Listed below are the distance to the site's neighbours and change in volume per atom of 7 point defects in crystals that contain arsenic. The numbers come from calculations with PBEsol as the method and VASP as the code.

| crystal | crystal structure | defect | mean distance to neighbours (Å) | change in volume (%) |
|---|---|---|---|---|
| AlB2Sb2As | P3m1 | Ge-doped, cell of 24 atoms | 2.040 | -0.2 |
| BAs | zinc blende | Ga-doped, cell of 32 atoms | 2.315 | 3.6 |
| AlGaInAs3 | P3m1 | 12.5% Zn | 2.456 | -0.4 |
| InAs | zinc blende | Ga-doped, cell of 32 atoms | 2.486 | -1.3 |
| SrCd2As2 | P-3m1 | In-doped, cell of 30 atoms | 2.739 | 1.1 |
| In8As5P3 | P2 | 12.5% Sn | 2.677 | 1.7 |
| In5Sb2As3 | R3m | 6.67% Pb | 2.798 | 1.3 |

In the change in volume per atom column, the top value is found for Ga-doped BAs and the bottom value for Ga-doped InAs, 3.6 % and -1.3 % respectively. For this set of crystals, knowing the change in volume per atom says little about the distance to the site's neighbours.